Here we compare 8 crystals of space group Cm that contain oxygen by their bulk modulus and mean nearest-neighbour distance. The values are not measured but calculated, with CHGNet 0.3.0 in the chgnet package.

| crystal | bulk modulus (GPa) | mean nearest-neighbour distance (Å) |
|---|---|---|
| W3MoO12 | 142.8 | 1.84 |
| Ta3SbN4O4 | 175.4 | 1.95 |
| ZnCoO2 | 97.5 | 2.00 |
| MgCdCo4O6 | 87.5 | 2.01 |
| CdCo2O3 | 89.5 | 2.02 |
| ZnCdO2 | 102.8 | 2.07 |
| Ca2Fe2BrClO4 | 48.9 | 2.22 |
| MgMnSO | 87.9 | 2.27 |

As a rule, though not always, the crystals whose mean nearest-neighbour distance is larger are those whose bulk modulus is lower. The tendency has exceptions. One is ZnCdO2, which has a larger mean nearest-neighbour distance than MgCdCo4O6 (2.07 Å against 2.01 Å) but a bulk modulus of 102.8 GPa, higher than the 87.5 GPa of MgCdCo4O6. The bulk modulus ranges from 48.9 GPa for Ca2Fe2BrClO4 to 175.4 GPa for Ta3SbN4O4.